### Calculated mean nearest-neighbour distances for crystals of space group Cm

We calculated the mean nearest-neighbour distances of 18 crystals of space group Cm with PET-MAD-S 1.6, using UPET 0.3.1, and collected the results in the table below. Unlike the other columns, the mean atomic mass was derived from the formula rather than calculated.

```
crystal        mean atomic mass (u)  mean nearest-neighbour distance (Å)
TaW2Mo2                       148.1                               2.7438
SnPbTeS                       121.4                               2.9057
ZnHgTeS                       106.4                               2.5407
Cd4Te2SeS                     102.0                               2.6507
ZnCd3Te2SeS                    96.1                               2.5447
Ge5Te4S                        90.6                               2.7159
AlIn3As4                       83.9                               2.5460
AlGa3Sb2As2                    78.7                               2.5135
Zn4TeSe3                       78.3                               2.4803
Al5In2Sb4AsP2                  70.6                               2.5335
Si5Ge3Sn4                      69.4                               2.4735
Ni2PI                          68.8                               2.3051
Ga2AsP                         61.3                               2.3854
BaSrHfTiO6                     54.7                               2.1347
Ga7AsP6                        53.5                               2.3641
AlIn3N4                        53.4                               2.0198
HfAlGaMoO8                     41.6                               1.8448
ZrSiC2                         35.8                               1.9611
```

The mean nearest-neighbour distance ranged from 1.8448 Å for HfAlGaMoO8 to 2.9057 Å for SnPbTeS. A larger mean nearest-neighbour distance was, as a rule, accompanied by a higher mean atomic mass. Against this tendency, the mean nearest-neighbour distance of Ge5Te4S (2.7159 Å) exceeded that of ZnHgTeS (2.5407 Å), while the mean atomic mass of Ge5Te4S, at 90.6 u, was lower than that of ZnHgTeS, at 106.4 u. For TaW2Mo2 and Ge5Te4S, the mean nearest-neighbour distance was almost equal (2.7438 Å against 2.7159 Å), whereas the mean atomic mass differed clearly (148.1 u against 90.6 u).